# Computed values of density, effective electron mass and effective hole mass for crystals of four elements

Listed below are the density, effective electron mass and effective hole mass of 16 crystals of four elements. None of the values is taken from experiment: each was calculated with PBE, with VASP used for the runs.

<table>
<tr><th>crystal</th><th>density (g/cm³)</th><th>electron mass (mₑ)</th><th>hole mass (mₑ)</th></tr>
<tr><td>Cs4RbI3Br2 (P4/mmm)</td><td>4.15</td><td>0.31</td><td>1.293</td></tr>
<tr><td>Pb6Te3SeS2 (P31m)</td><td>6.12</td><td>0.90</td><td>0.647</td></tr>
<tr><td>Cd3HgSeS3 (P3m1)</td><td>5.43</td><td>0.05</td><td>0.149</td></tr>
<tr><td>Na2MnZnAs2 (P-4m2)</td><td>4.26</td><td>0.19</td><td>0.305</td></tr>
<tr><td>ScAl4GaN6 (P3m1)</td><td>3.70</td><td>1.02</td><td>0.755</td></tr>
<tr><td>LuTaPb2O6 (R3)</td><td>9.15</td><td>1.03</td><td>1.119</td></tr>
<tr><td>AlGaIn2N4 (P3m1)</td><td>5.84</td><td>0.08</td><td>0.245</td></tr>
<tr><td>Rb2LiBiCl6 (P4/mmm)</td><td>3.08</td><td>0.24</td><td>2.077</td></tr>
<tr><td>LuYSc2O6 (Pm)</td><td>5.52</td><td>0.94</td><td>0.928</td></tr>
<tr><td>Sc2Al2InN5 (C2/m)</td><td>5.12</td><td>0.54</td><td>0.508</td></tr>
<tr><td>Ni4SiGeO8 (F-43m)</td><td>5.54</td><td>0.86</td><td>1.600</td></tr>
<tr><td>Sc2AlGa2N5 (I4mm)</td><td>5.25</td><td>0.23</td><td>0.374</td></tr>
<tr><td>Mg4TeSe2S (Pm)</td><td>3.13</td><td>0.21</td><td>0.524</td></tr>
<tr><td>LaYNb2O8 (P2)</td><td>5.66</td><td>1.92</td><td>1.971</td></tr>
<tr><td>AlGaAg2S4 (I-4)</td><td>4.19</td><td>0.18</td><td>0.592</td></tr>
<tr><td>LiPtClO6 (P312)</td><td>5.59</td><td>1.54</td><td>1.733</td></tr>
</table>

The effective electron mass ranges from 0.05 mₑ for Cd3HgSeS3 to 1.92 mₑ for LaYNb2O8. The effective hole mass and the effective electron mass are seen to rise together in most cases, so that crystals with a larger effective hole mass tend to show a larger effective electron mass. An exception to this is found in Rb2LiBiCl6 and ScAl4GaN6. The effective hole mass of Rb2LiBiCl6 is larger (2.077 mₑ against 0.755 mₑ), yet its effective electron mass is smaller, at 0.24 mₑ compared with 1.02 mₑ. The 5 crystals that contain oxygen have a mean effective electron mass of 1.26 mₑ, whereas the mean for the others is 0.36 mₑ. The volumes from PBE are, as a rule, slightly larger than the measured values, which makes the densities slightly too low.